**Crystals of space group I-4m2: band gaps**

HSEsol calculations in VASP supply the band gaps for the 11 crystals of space group I-4m2 of this table. The geometries used here had been relaxed with PBEsol. The mean atomic mass is not a calculated result but follows from the formula.

| crystal | mean atomic mass (u) | band gap (eV) |
|---|---|---|
| Cd5Te3Se2 | 110.28 | 1.3 |
| Al3SbAs2 | 58.76 | 1.7 |
| ZrHfSi2O8 | 37.82 | 6.6 |
| ZnHg2Te3 | 141.56 | 0.5 |
| GeSb2S4 | 63.48 | 0.0 |
| Ga3In2Sb5 | 104.76 | 0.5 |
| Al3Sb2As | 66.56 | 1.6 |
| HfTiO4 | 48.39 | 3.7 |
| KNaPdH4 | 24.65 | 3.5 |
| Mg3SeS2 | 36.00 | 3.9 |
| Cd3SeS2 | 80.05 | 1.8 |

In most cases, a crystal with a larger band gap has a lower mean atomic mass. One exception is Cd5Te3Se2. It has a larger band gap than GeSb2S4, 1.3 eV against 0.0 eV, but a higher mean atomic mass, 110.28 u against 63.48 u. The 4 crystals that contain antimony have a mean band gap of 0.9 eV. The others average 3.0 eV. The band gap ranges from 0.0 eV for GeSb2S4 to 6.6 eV for ZrHfSi2O8.